## Minimum direct gap, electron affinity and ionisation energy of films with (100) faces

Using SIESTA 5.4.2 with AM05, we calculated the minimum direct gap, electron affinity and ionisation energy for 11 films with (100) faces. The table shows what came out. Before these calculations, the structures were relaxed with a different method, PBE.

| crystal | crystal structure | film | minimum direct gap (eV) | electron affinity (eV) | ionisation energy (eV) |
|---|---|---|---|---|---|
| ZrO2(100) | Pca2_1 | 8.0 Å | 3.6 | 3.20 | 6.9 |
| Mg5TeSe3S(100) | Imm2 | 4.3 Å | 2.8 | 2.78 | 5.6 |
| MgZnO2(100) | C2/m | 19.3 Å | 2.5 | 2.63 | 4.9 |
| CdHg4Se5(100) | I-4m2 | 4.4 Å | 1.6 | 3.98 | 5.5 |
| Zn4HgTeSe4(100) | Imm2 | 6.3 Å | 1.5 | 3.91 | 5.4 |
| Pb5SeS4(100) | Immm | 8.6 Å | 1.4 | 3.36 | 4.6 |
| LiBeAs(100) | P4/nmm | 9.4 Å | 1.3 | 3.10 | 4.2 |
| ZnSiO3(100) | C2/m | 11.8 Å | 1.3 | 4.93 | 6.2 |
| BaZrS3(100) | Pnma | 10.8 Å | 0.9 | 4.70 | 5.6 |
| In5AsN4(100) | Imm2 | 5.5 Å | 0.6 | 4.26 | 4.7 |
| CsVAs2Te7(100) | C2 | 5.3 Å | 0.4 | 4.31 | 4.6 |

Crystals with a larger electron affinity mostly have a smaller minimum direct gap. The tendency does not hold everywhere. Compare CdHg4Se5(100) and LiBeAs(100): the electron affinity is 3.98 eV for CdHg4Se5(100) and 3.10 eV for LiBeAs(100), while the minimum direct gap is 1.6 eV for CdHg4Se5(100) and 1.3 eV for LiBeAs(100), so the minimum direct gap of CdHg4Se5(100) is larger. The 3 crystals that contain arsenic have a mean minimum direct gap of 0.8 eV, the others one of 1.9 eV.